Computed effective electron mass and volume per atom for a set of crystals of four elements

For 13 crystals of four elements, the effective electron mass and volume per atom listed here were calculated with revPBE, using SIESTA.

```
crystal             electron mass (mₑ)  volume per atom (Å³)
La2YScO6 (Amm2)                    1.0                 15.57
Li2NbBiO6 (R3)                     1.0                 11.98
HfTiPb2O6 (P4/mmm)                 0.8                 13.75
Na2TaNbO6 (R3)                     0.7                 12.58
Ba2HfTiO6 (P4/mmm)                 0.7                 14.17
BaSrTi2O6 (P4/mmm)                 0.6                 12.82
In4TeSe2S (Cm)                     0.6                 31.34
Zr2GeSnO8 (I-42m)                  0.4                 11.57
CdSi2GeO7 (C2)                     0.4                 11.51
TiSnPb2O6 (P4/mmm)                 0.3                 13.65
YScGaN3 (I4mm)                     0.2                 12.70
ZnBeCd2Se4 (Pm)                    0.1                 25.85
Zn3Cd2Te3Se2 (Cm)                  0.1                 30.20
```

At the top of the range in volume per atom stands In4TeSe2S with 31.34 Å³, while CdSi2GeO7, with 11.51 Å³, sits at the bottom. Across these crystals, the volume per atom does not follow the effective electron mass in any evident way.